Crystals of space group P-4m2 that contain selenium and their calculated band gaps

Using FLEUR at the PBEsol level, the band gaps were computed for 13 crystals of space group P-4m2 that contain selenium, and the table below reports them. These calculations start from structures relaxed in a preceding step with r2SCAN. No calculation is needed for the mean atomic mass, since it follows from the formula alone.

| crystal | mean atomic mass (u) | band gap (eV) |
|---|---|---|
| Hg2SeS | 128.1 | 0.00 |
| Sr2CdSe2F2 | 69.1 | 1.78 |
| ZnBeSe2 | 58.1 | 2.28 |
| Ca2SeS | 47.8 | 2.94 |
| Al3CuP2Se2 | 45.5 | 0.89 |
| Ba2CdSe2F2 | 83.3 | 1.78 |
| MgCdSe2 | 73.7 | 1.38 |
| Ca2CdSe2F2 | 55.5 | 1.83 |
| Be2SeS | 32.3 | 2.37 |
| Pb2SeS | 131.4 | 0.36 |
| TlCuSe2 | 106.5 | 0.00 |
| MgBeSe2 | 47.8 | 2.70 |
| Al3AuAs2Se2 | 73.2 | 0.47 |

In general, a larger band gap goes along with a lower mean atomic mass in these crystals, with some exceptions. The tendency does not hold for ZnBeSe2 and Al3CuP2Se2. Here the crystal with the larger band gap is ZnBeSe2 (2.28 eV against 0.89 eV), but the mean atomic mass of ZnBeSe2 (58.1 u) is higher than that of Al3CuP2Se2 (45.5 u). For the 3 entries that contain beryllium, the band gap averages 2.45 eV, compared with 1.14 eV for all other entries. Calculations of this kind do not show whether all of these crystals can be made, and some of them exist only on paper.